This table reports the change in volume per atom and distance to the site's neighbours of 11 chromium-doped crystals, calculated with PET-OMat-S using UPET.

```json
[
  {"crystal": "SiO2", "crystal structure": "P4_2/mnm", "defect": "Cr-doped, cell of 48 atoms", "change in volume (%)": 2.15, "mean distance to neighbours (Å)": 1.93},
  {"crystal": "NbVN2", "crystal structure": "Pmm2", "defect": "Cr-doped, cell of 32 atoms", "change in volume (%)": -0.42, "mean distance to neighbours (Å)": 2.12},
  {"crystal": "FeCoB2", "crystal structure": "Amm2", "defect": "Cr-doped, cell of 24 atoms", "change in volume (%)": 0.69, "mean distance to neighbours (Å)": 2.15},
  {"crystal": "Ni3Pb2S2", "crystal structure": "R-3m", "defect": "Cr-doped, cell of 28 atoms", "change in volume (%)": 0.59, "mean distance to neighbours (Å)": 2.29},
  {"crystal": "CuSbS2", "crystal structure": "Pnma", "defect": "Cr-doped, cell of 32 atoms", "change in volume (%)": 0.74, "mean distance to neighbours (Å)": 2.38},
  {"crystal": "Si", "crystal structure": "diamond", "defect": "Cr-doped, cell of 54 atoms", "change in volume (%)": 0.36, "mean distance to neighbours (Å)": 2.40},
  {"crystal": "Mg3MnNi2", "crystal structure": "Fd-3m", "defect": "Cr-doped, cell of 24 atoms", "change in volume (%)": 0.16, "mean distance to neighbours (Å)": 2.44},
  {"crystal": "Fe", "crystal structure": "bcc", "defect": "Cr-doped, cell of 32 atoms", "change in volume (%)": 0.41, "mean distance to neighbours (Å)": 2.46},
  {"crystal": "Fe2Ni", "crystal structure": "I4/mmm", "defect": "Cr-doped, −2% biaxial strain in the (001) plane, cell of 27 atoms", "change in volume (%)": 0.08, "mean distance to neighbours (Å)": 2.52},
  {"crystal": "TiVSi4", "crystal structure": "P2_1/m", "defect": "Cr-doped, cell of 24 atoms", "change in volume (%)": -0.76, "mean distance to neighbours (Å)": 2.59},
  {"crystal": "Nb4WMo3", "crystal structure": "P4/mmm", "defect": "Cr-doped, cell of 32 atoms", "change in volume (%)": -0.63, "mean distance to neighbours (Å)": 2.77}
]
```

With 2.77 Å, Cr-doped Nb4WMo3 shows the largest distance to the site's neighbours in the table, while the smallest distance to the site's neighbours, 1.93 Å, belongs to Cr-doped SiO2. Crystals with a larger change in volume per atom tend to have a smaller distance to the site's neighbours. This does not hold for Cr-doped Fe compared with Cr-doped NbVN2. With a larger change in volume per atom, 0.41 % versus -0.42 %, Cr-doped Fe nonetheless has a larger distance to the site's neighbours, 2.46 Å versus 2.12 Å.